# Density, formation energy and volume per atom of crystals of space group R3m

We calculated the density, formation energy and volume per atom of 14 crystals of space group R3m with PBEsol, using Quantum ESPRESSO 7.5. The results are given in the table. Unlike the other columns, the mean atomic mass comes from the formula, not from the calculations.

```
crystal,density (g/cm³),formation energy (eV/atom),volume per atom (Å³),mean atomic mass (u)
Hf3N2,13.738,-1.54,13.62,112.7
TaRuCN,12.081,-0.40,10.58,77.0
Sc2Hf3PC4,8.792,-0.90,13.30,70.4
Nb3VC2N2,7.742,-0.88,10.23,47.7
Mg3Pb5SeS7,6.415,-0.84,22.85,88.3
Al2Cd3O6,5.926,-1.77,12.41,44.3
GaBSb2,5.870,0.29,22.92,81.0
ScInCdO4,5.863,-2.13,13.60,48.0
Zn2Cd3Te5,5.788,-0.36,31.73,110.6
Zn5Hg2TeS6,5.636,-0.53,22.06,74.9
Ga7Sb3As4,5.428,-0.20,25.20,82.4
AlGa6Sb3As4,5.233,-0.22,25.17,79.3
Si3Sn2C3,4.480,1.14,16.57,44.7
Ti2Si3C5,3.524,-0.17,11.31,24.0
```

The largest volume per atom in the table is that of Zn2Cd3Te5, 31.73 Å³. The smallest is that of Nb3VC2N2, 10.23 Å³. In general, a higher mean atomic mass goes with a larger volume per atom, with some exceptions. The tendency does not hold for Hf3N2 and AlGa6Sb3As4. Although the mean atomic mass of Hf3N2 is higher (112.7 u against 79.3 u), its volume per atom is smaller (13.62 Å³ against 25.17 Å³). The mean atomic mass of Hf3N2 (112.7 u) is close to that of Zn2Cd3Te5 (110.6 u). The volume per atom, however, is 13.62 Å³ for Hf3N2 and 31.73 Å³ for Zn2Cd3Te5. These calculations do not show whether all of these crystals can be made. Some exist only on paper.